We calculate the band gaps of 8 crystals that contain selenium with PBEsol, running Quantum ESPRESSO, and collect the results in this table. We take the crystal structures from relaxations carried out with r2SCAN. Unlike the other columns, the mean atomic mass follows from the formula rather than from the calculations.

| crystal | structure | mean atomic mass (u) | band gap (eV) |
|---|---|---|---|
| Hg2TeSe | R3m | 151.94 | 0.000 |
| HgPb3Se2S2 | Cm | 130.53 | 0.392 |
| TaNbSe5 | Pm | 95.53 | 0.000 |
| Sn8Se5S3 | C2/m | 90.04 | 0.000 |
| AlAgSe2 | I-42d | 73.20 | 1.110 |
| Sr2SeS | P4/mmm | 71.57 | 2.232 |
| K2SeBr6 | Fm-3m | 70.73 | 1.538 |
| Mg3HgSe2S2 | Cm | 61.95 | 1.220 |

Crystals with a higher mean atomic mass mostly have a smaller band gap. The tendency does not hold for HgPb3Se2S2 and Sn8Se5S3. Although HgPb3Se2S2 has a higher mean atomic mass (130.53 u, against 90.04 u for Sn8Se5S3), its band gap of 0.392 eV is larger than the 0.000 eV of Sn8Se5S3.